I calculated the distance to the site's neighbours and maximum gap near the Fermi level of 7 bromine-doped crystals that contain sulfur with rev-vdW-DF2, using Quantum ESPRESSO 7.5, and put the results in the table below.

```
crystal    crystal structure                                                                defect  mean distance to neighbours (Å)  max. gap near the Fermi level (eV)
WMoSeS3                  R3m  Br-doped, −1.5% biaxial strain in the (0001) plane, cell of 24 atoms                           2.6545                                 0.6
Sc2Ge2S5               P-3m1                                            Br-doped, cell of 36 atoms                           2.9288                                 0.9
WS2                 P6_3/mmc                                            Br-doped, cell of 24 atoms                           2.6548                                 0.6
W2Te2SeS                P3m1                                            Br-doped, cell of 24 atoms                           2.6566                                 0.4
ZnPbS2                   R3m                                            Br-doped, cell of 28 atoms                           2.7233                                 0.9
WMoSe3S                 P3m1                                            Br-doped, cell of 36 atoms                           2.6512                                 0.5
WMo2Se2S4               P3m1                                            Br-doped, cell of 36 atoms                           2.6344                                 0.3
```

I see a tendency for a larger distance to the site's neighbours to come with a larger maximum gap near the Fermi level, with a few entries that don't follow it. It doesn't hold for every pair. For Br-doped W2Te2SeS I get a distance to the site's neighbours of 2.6566 Å and a maximum gap near the Fermi level of 0.4 eV, for Br-doped WMoSeS3 a distance to the site's neighbours of 2.6545 Å and a maximum gap near the Fermi level of 0.6 eV, so Br-doped W2Te2SeS has the larger distance to the site's neighbours but its maximum gap near the Fermi level is smaller. Br-doped Sc2Ge2S5 has the largest distance to the site's neighbours in the table at 2.9288 Å, and Br-doped WMo2Se2S4 has the smallest distance to the site's neighbours at 2.6344 Å. The mean distance to the site's neighbours is 2.6492 Å among the 4 crystals that contain selenium, against 2.7690 Å among those that don't.